### Elastic constant C44 and minimum optical phonon frequency for a set of crystals of space group R-3m that contain nickel

For 8 crystals of space group R-3m that contain nickel, the elastic constant C44 and minimum optical phonon frequency were calculated with SevenNet-l3i5, using SevenNet 0.13.0. The values are collected below.

\begin{tabular}{lrr}
\hline
crystal & C44 (GPa) & min. optical phonon at Γ (cm⁻¹) \\
\hline
Ni3SnPbS2 & 27.6 & 55.9 \\
CoNi6Pt & 23.7 & 63.4 \\
Mn2Ni4AuSi & 26.5 & 68.3 \\
MnNiTe2 & 41.3 & 86.2 \\
MgMn2Ni4Si & 33.7 & 89.3 \\
FeCoNi2 & 79.7 & 92.0 \\
FeCoNi6 & 38.1 & 94.2 \\
CoNiW2Si2 & 57.8 & 110.3 \\
\hline
\end{tabular}

- No crystal here has a minimum optical phonon frequency above that of CoNiW2Si2, which is 110.3 cm⁻¹, and none has one below that of Ni3SnPbS2, which is 55.9 cm⁻¹.
- Crystals with a higher elastic constant C44 mostly have a higher minimum optical phonon frequency as well, though not in every case.
- This does not hold for Ni3SnPbS2 against CoNi6Pt. With 27.6 GPa its elastic constant C44 is higher than the 23.7 GPa of CoNi6Pt, but its minimum optical phonon frequency is lower: 55.9 cm⁻¹ compared with 63.4 cm⁻¹.